# Computed net spin moment per atom, formation energy and degree of spin polarisation near the Fermi level for crystals of three elements

For 9 crystals of three elements we calculated the net spin moment per atom, formation energy and degree of spin polarisation near the Fermi level with PBE, using GPAW 26.7.0. The results are collected in the table below.

| crystal | structure | net moment per atom (μB) | formation energy (eV/atom) | degree of spin polarisation (%) |
|---|---|---|---|---|
| TiFeB2 | Pmn2_1 | 0.33 | -0.61 | 3.0 |
| ScCo3P2 | P6/mmm | 0.02 | -0.76 | 10.2 |
| Zr3Mn3Sn2 | P-6m2 | 1.19 | -0.01 | 12.6 |
| Co3Rh2Ru | P3m1 | 0.87 | 0.08 | 12.7 |
| Al2CoNi | Cmcm | 0.11 | -0.60 | 12.7 |
| MnWB8 | P2/m | 0.06 | -0.18 | 16.1 |
| TaNbNi6 | P4/mmm | 0.15 | -0.18 | 29.9 |
| Mn6AlIn | Pm-3 | 0.48 | 0.20 | 35.1 |
| Mn2PdRh | P4/mmm | 2.22 | -0.15 | 44.5 |

Broadly speaking, the formation energy follows the net spin moment per atom: where one is larger, the other is usually higher. The comparison of Mn2PdRh with Mn6AlIn runs counter to this trend. Although Mn2PdRh has the larger net spin moment per atom of the two (2.22 μB against 0.48 μB), its formation energy is lower (-0.15 eV/atom against 0.20 eV/atom). TiFeB2 and MnWB8 likewise run against the trend, since TiFeB2 has the larger net spin moment per atom (0.33 μB against 0.06 μB) but a lower formation energy (-0.61 eV/atom against -0.18 eV/atom). Values of the net spin moment per atom range from 0.02 μB for ScCo3P2 to 2.22 μB for Mn2PdRh.